The table below lists the densities of states near the Fermi level of 7 crystals that contain niobium, as calculated with PBE in GPAW 26.7.0. The crystal structures had been relaxed with rev-vdW-DF2 before these calculations. Unlike the other columns, the mean atomic mass is not calculated but taken from the formula.

| crystal | mean atomic mass (u) | DOS within 0.2 eV of the Fermi level (states/eV per atom) |
|---|---|---|
| NbTeSe (P-6m2) | 100 | 1.050 |
| NbReS4 (P-6m2) | 68 | 0.765 |
| NbWTe2Se2 (P-6m2) | 115 | 0.574 |
| NbWSe4 (P-6m2) | 99 | 0.460 |
| NbMoS4 (P-6m2) | 53 | 0.433 |
| NbWS4 (P-6m2) | 67 | 0.431 |
| NbSnS4 (C2/m) | 57 | 0.421 |

Of the crystals listed, NbTeSe has the highest density of states near the Fermi level, 1.050 states/eV per atom, and NbSnS4 the lowest, 0.421 states/eV per atom. On the whole, the crystals with the higher mean atomic mass are also those with the higher density of states near the Fermi level. An exception is NbWTe2Se2. Its mean atomic mass of 115 u exceeds the 100 u of NbTeSe, but its density of states near the Fermi level, 0.574 states/eV per atom, is lower than that of NbTeSe, 1.050 states/eV per atom. With mean atomic mass values of 68 u and 67 u, NbReS4 and NbWS4 are close in this respect. Their densities of states near the Fermi level, 0.765 states/eV per atom and 0.431 states/eV per atom, are not.